# Results for crystals that contain tin: effective electron mass and Young's modulus

Listed are 16 crystals that contain tin with their effective electron mass and Young's modulus, as calculated in VASP with PBEsol.

```json
[
  {"crystal": "Sn3N4", "structure": "Fd-3m", "electron mass (mₑ)": 0.09, "Young's modulus (GPa)": 249},
  {"crystal": "GeSnO4", "structure": "I4_1/a", "electron mass (mₑ)": 0.16, "Young's modulus (GPa)": 153},
  {"crystal": "Si5Sn3", "structure": "P-43m", "electron mass (mₑ)": 0.17, "Young's modulus (GPa)": 104},
  {"crystal": "SiGe2SnO8", "structure": "P2/m", "electron mass (mₑ)": 0.26, "Young's modulus (GPa)": 324},
  {"crystal": "BaSn2PbS4", "structure": "C2/m", "electron mass (mₑ)": 0.26, "Young's modulus (GPa)": 65},
  {"crystal": "HfZn2SnO6", "structure": "R3", "electron mass (mₑ)": 0.29, "Young's modulus (GPa)": 207},
  {"crystal": "Si2GeSnO8", "structure": "P2", "electron mass (mₑ)": 0.29, "Young's modulus (GPa)": 335},
  {"crystal": "Si2GeSnO8", "structure": "C2/m", "electron mass (mₑ)": 0.30, "Young's modulus (GPa)": 367},
  {"crystal": "BaSrHfSnO6", "structure": "P4/nmm", "electron mass (mₑ)": 0.31, "Young's modulus (GPa)": 253},
  {"crystal": "Si7SnC8", "structure": "Pm", "electron mass (mₑ)": 0.34, "Young's modulus (GPa)": 389},
  {"crystal": "Cs2SnBr3Cl3", "structure": "Fmm2", "electron mass (mₑ)": 0.43, "Young's modulus (GPa)": 16},
  {"crystal": "Sc2Sn2O7", "structure": "C2/m", "electron mass (mₑ)": 0.47, "Young's modulus (GPa)": 104},
  {"crystal": "Hf3SnO8", "structure": "Immm", "electron mass (mₑ)": 0.50, "Young's modulus (GPa)": 262},
  {"crystal": "Li4SnO4", "structure": "Cmcm", "electron mass (mₑ)": 0.51, "Young's modulus (GPa)": 107},
  {"crystal": "SiGe2SnO8", "structure": "C2", "electron mass (mₑ)": 0.53, "Young's modulus (GPa)": 40},
  {"crystal": "OsSnSe", "structure": "Pmn2_1", "electron mass (mₑ)": 0.67, "Young's modulus (GPa)": 221}
]
```

In Young's modulus, the table spanned 16 GPa (Cs2SnBr3Cl3) to 389 GPa (Si7SnC8). The effective electron mass and the Young's modulus did not follow each other in any clear way here.